**Table of density and volume per atom for crystals of space group P3m1**

For 9 crystals of space group P3m1, the density and volume per atom given below were calculated with RPBE using VASP. Mean atomic mass is fixed by the formula and needs no calculation.

```
crystal	density (g/cm³)	volume per atom (Å³)	mean atomic mass (u)
TiSiC2	3.443	12.05	24.99
ZrNb2V3N6	6.985	10.18	42.83
HfV5CN5	7.433	9.59	42.94
Zn2SeS	4.413	22.74	60.45
CoNi2Pt2Si4	8.541	14.66	75.42
TiTaN	10.200	13.18	80.94
TiWN	10.910	12.47	81.90
TaNbC	11.037	14.34	95.29
HgPbSe2	6.295	37.31	141.43
```

HfV5CN5 has the smallest volume per atom (9.59 Å³), and HgPbSe2 the largest (37.31 Å³). Volume per atom and mean atomic mass tend to rise together, a larger volume per atom mostly going with a higher mean atomic mass. The tendency does not hold for Zn2SeS and TiWN: the volume per atom of Zn2SeS is larger (22.74 Å³ against 12.47 Å³), while its mean atomic mass is lower (60.45 u against 81.90 u). TiSiC2 and HfV5CN5 also depart from the tendency: TiSiC2 has the larger volume per atom (12.05 Å³ against 9.59 Å³), yet its mean atomic mass is lower (24.99 u against 42.94 u). The volume per atom averages 11.36 Å³ among the 4 crystals that contain nitrogen and 20.22 Å³ among the rest. With RPBE, volumes usually come out slightly too large and densities correspondingly slightly too low.